Films with (110) faces and their calculated density of states near the Fermi level and work function

Let's start with the table. It holds the density of states near the Fermi level and work function of 14 films with (110) faces, all computed with PBEsol in GPAW.

| crystal | crystal structure | film | DOS within 0.2 eV of the Fermi level (states/eV per atom) | work function (eV) |
|---|---|---|---|---|
| NiRu(110) | P4/mmm | 10.9 Å | 1.51 | 5.017 |
| Ti2Si3Ge(110) | C222_1 | 6.0 Å | 0.78 | 4.716 |
| Fe2Co5Ni2Si(110) | P4/mmm | 6.9 Å | 1.10 | 4.803 |
| MnRh2Ge(110) | Heusler | 4.3 Å | 0.64 | 4.709 |
| LiIn2Ru(110) | Heusler | 4.5 Å | 0.62 | 3.981 |
| Li2GaPd(110) | F-43m | 12.8 Å | 0.44 | 3.765 |
| TiCo(110) | – | 8 Å, Ti at the surface | 0.86 | 4.168 |
| VWGe4(110) | C2/m | 9.1 Å | 0.60 | 4.864 |
| TiC(110) | rock salt | 4.6 Å | 0.51 | 4.071 |
| FeRu2Pb(110) | Heusler | 8.8 Å | 1.18 | 4.495 |
| Zr2CO(110) | P4/mmm | 6.9 Å | 0.38 | 2.831 |
| FeCo2Pt(110) | – | 8 Å, Pt at the surface | 1.10 | 5.312 |
| TiCuRu2(110) | P4/mmm | 4.3 Å | 0.94 | 4.193 |
| NaBi(110) | – | 14 Å, Na at the surface | 0.46 | 3.145 |

As a rough pattern, crystals with a higher density of states near the Fermi level also tend to have a larger work function, though not every pair follows it. Not every pair fits. For TiCuRu2(110) the density of states near the Fermi level is 0.94 states/eV per atom and for VWGe4(110) it is 0.60 states/eV per atom, so TiCuRu2(110) is ahead there. Its work function, however, is smaller: 4.193 eV for TiCuRu2(110), 4.864 eV for VWGe4(110). Group the crystals into those that contain iron, 3 of them, and the others. The mean work function is 4.870 eV for the first group and 4.133 eV for the second. If you scan the work function column, the top value belongs to FeCo2Pt(110) with 5.312 eV and the bottom value to Zr2CO(110) with 2.831 eV.